# The minimum direct gap, formation energy and mean nearest-neighbour distance of crystals of space group P-6

For 9 crystals of space group P-6 I calculated the minimum direct gap, formation energy and mean nearest-neighbour distance with PBEsol, running the calculations in GPAW. The results are in the table that follows. The mean atomic mass is given by the formula and does not depend on the calculations.

```
crystal     minimum direct gap (eV)  formation energy (eV/atom)  mean nearest-neighbour distance (Å)  mean atomic mass (u)
Y3CuTeSeS3                      1.7                     -1.1999                               2.4557                  70.3
Zr3Si3N8                        2.1                     -1.1634                               1.8343                  33.6
LaYCl6                          4.0                     -2.4377                               2.8305                  55.1
Ge3Sn3N8                        0.8                      0.0672                               1.9036                  49.0
Si3Sn3N8                        1.5                     -0.3967                               1.8228                  39.5
Y3AgTeSeS3                      1.7                     -1.1658                               2.5471                  75.3
LiY3TeSeS3                      1.6                     -1.3924                               2.5113                  64.0
KY3TeSeS3                       1.1                     -1.3377                               2.6488                  67.6
NaY3TeSeS3                      1.3                     -1.3468                               2.6164                  65.8
```

The largest mean nearest-neighbour distance in the table belongs to LaYCl6, at 2.8305 Å, and the smallest to Si3Sn3N8, at 1.8228 Å. A larger mean nearest-neighbour distance usually goes with a lower formation energy here. The tendency does not hold for KY3TeSeS3 and LiY3TeSeS3. The mean nearest-neighbour distance of KY3TeSeS3 is 2.6488 Å and that of LiY3TeSeS3 is 2.5113 Å, but the formation energy of KY3TeSeS3, -1.3377 eV/atom, is higher than the -1.3924 eV/atom of LiY3TeSeS3. For LiY3TeSeS3 2.5113 Å, NaY3TeSeS3 2.6164 Å, KY3TeSeS3 2.6488 Å, where one element is replaced by the next heavier member of its group, the mean nearest-neighbour distance goes up every time.